**Table of band gaps for crystals that contain oxygen**

We calculated the band gaps of 12 crystals that contain oxygen with PBEsol. The calculations were run in FLEUR MaX-R8.1. The results are in the table. The crystal structures were relaxed with r2SCAN before these calculations. The mean atomic mass is fixed by the formula. The calculations do not change it.

\begin{tabular}{lrrr}
\hline
crystal & structure & mean atomic mass (u) & band gap (eV) \\
\hline
ZrO2 & P4\_2/nmc & 41.07 & 4.0 \\
La4LuSc3O12 & P-1 & 52.87 & 3.8 \\
Zr3HfO8 & C2/m & 48.35 & 3.3 \\
HfSi2GeO8 & Immm & 36.27 & 2.5 \\
CaTiO3 & R3m & 27.19 & 2.3 \\
TiSiO4 & I-4m2 & 23.32 & 2.1 \\
GeSnO4 & Cmmm & 42.56 & 1.0 \\
MgCdO2 & P4/nmm & 42.18 & 0.7 \\
CuAgBi2O4 & P-6m2 & 81.67 & 0.4 \\
VCrO3 & R3c & 30.19 & 0.0 \\
Sr3ZnO & Pm-3m & 68.85 & 0.0 \\
SnSbO4 & I-4m2 & 50.74 & 0.0 \\
\hline
\end{tabular}

For these crystals, the mean atomic mass does not follow the band gap in any clear way. Calculations of this kind do not tell us if each crystal can be made. Some of these crystals are only known on paper.